## Crystals of space group R-3 that contain oxygen, calculated volume per atom and maximum atomic spin moment

Below are calculated values of the volume per atom and maximum atomic spin moment for 9 crystals of space group R-3 that contain oxygen. The method throughout was PBEsol, run in VASP.

```
crystal	volume per atom (Å³)	max. spin moment of an atom (μB)
AlIn2RuO6	10.67	0.76
Ba2Zr2V3O12	12.08	1.32
CaLu2FeO6	11.95	1.73
CaY2CrO6	12.44	1.91
Sr2LaRuO6	14.53	1.97
CaMnO3	11.34	2.62
La2VCrO6	11.63	2.70
ZrFeO3	11.48	3.53
Mn3TeO6	12.02	4.43
```

Maximum atomic spin moment runs from 0.76 μB for AlIn2RuO6 up to 4.43 μB for Mn3TeO6. Sorting by volume per atom does not bring the maximum atomic spin moment into any recognisable order here. With a volume per atom of 12.08 Å³, Ba2Zr2V3O12 is very near Mn3TeO6 at 12.02 Å³. The maximum atomic spin moment is another matter: 1.32 μB against 4.43 μB. Calculations of this kind do not show whether all of these crystals can be made, and some exist only on paper.